Density and volume per atom for a set of crystals that contain lanthanum

The table below lists the density and volume per atom of 11 crystals that contain lanthanum, as calculated with PBE in VASP. It should be noted that the mean atomic mass is taken from the formula rather than from the calculations.

| crystal | density (g/cm³) | volume per atom (Å³) | mean atomic mass (u) |
|---|---|---|---|
| NaLaMnMoO6 (P2_1) | 5.87 | 11.56 | 41 |
| LaHfF5 (P4/mmm) | 7.60 | 12.87 | 59 |
| LaF2 (CdI2 type) | 4.78 | 20.50 | 59 |
| La3Be4 (P-43m) | 4.52 | 23.77 | 65 |
| La2NbO3 (P-4m2) | 6.94 | 16.70 | 70 |
| LaTl3H6 (P4/mmm) | 7.35 | 17.13 | 76 |
| LaAgS2 (P4/mmm) | 5.40 | 23.92 | 78 |
| La2SbAs3 (P6/mmm) | 3.69 | 46.84 | 104 |
| La4H (Pm-3m) | 4.33 | 42.72 | 111 |
| La4H (C2/m) | 6.02 | 30.71 | 111 |
| La2LuAs3 (I4/mmm) | 6.78 | 27.66 | 113 |

Of the crystals listed, La2SbAs3 has the largest volume per atom, at 46.84 Å³, and NaLaMnMoO6 the smallest, at 11.56 Å³. Crystals with a higher mean atomic mass mostly have a larger volume per atom as well. An exception is found in La2LuAs3 and La2SbAs3: La2LuAs3 has the higher mean atomic mass of the two (113 u against 104 u), yet its volume per atom is smaller than that of La2SbAs3 (27.66 Å³ against 46.84 Å³). The tendency is also not followed by La2NbO3 and LaF2. For La2NbO3, the mean atomic mass (70 u) is higher than for LaF2 (59 u), but the volume per atom (16.70 Å³) is smaller than for LaF2 (20.50 Å³). The mean atomic mass is nearly the same for La4H (Pm-3m) and La2LuAs3, at 111 u and 113 u. Their volume per atom, however, is 42.72 Å³ and 27.66 Å³.